### Crystals of space group I2_12_12_1 that contain arsenic: band gap, lattice parameter a and density

The following table gives the band gap, lattice parameter a and density for 6 crystals of space group I2_12_12_1 that contain arsenic. The values are results of mBEEF calculations run in VASP.

```
crystal   band gap (eV)  a (Å)  density (g/cm³)
ZnSiAsP            1.66  5.468            4.113
MgSiAsP            1.86  5.744            2.999
CdSiAsP            1.75  5.755            4.545
MgSiSbAs           1.28  6.049            3.901
CdSiSbAs           0.62  6.051            5.201
CaSiAsP            1.75  6.677            3.116
```

Among the entries, CdSiSbAs has the highest density, at 5.201 g/cm³, and MgSiAsP has the lowest density, at 2.999 g/cm³. In general, the density is lower where the band gap is larger. The trend does not hold for all pairs. The band gap of CdSiAsP is larger than that of MgSiSbAs (1.75 eV against 1.28 eV), but its density is higher (4.545 g/cm³ against 3.901 g/cm³).